This section reports calculated values of the band gap and effective hole mass for 6 crystals that contain zirconium. All calculations were carried out in GPAW at the WC level. Structural relaxation had been performed separately, with PBEsol, before the values reported here were computed. As is usual for WC, the calculated band gaps are expected to be smaller than measured ones.

```
crystal          band gap (eV)  hole mass (mₑ)
ZrSiC2 (P3m1)              0.6            0.73
Zr3GeO8 (P2/m)             2.3            1.92
CaZrAl2O6 (R32)            3.7            0.97
ZrO2 (Pca2_1)              3.8            1.93
ZrGeO4 (Pmn2_1)            1.9            1.78
ZrSi7C8 (P3m1)             0.8            0.91
```

The band gap and the effective hole mass show a broad tendency to go together. Crystals with a larger band gap mostly also have a larger effective hole mass. A counterexample is provided by CaZrAl2O6 and Zr3GeO8. The former has the larger band gap, 3.7 eV as opposed to 2.3 eV, but the smaller effective hole mass, 0.97 mₑ as opposed to 1.92 mₑ. Of all crystals listed, ZrO2 shows the largest band gap (3.8 eV). At the other end of the range stands ZrSiC2, with 0.6 eV.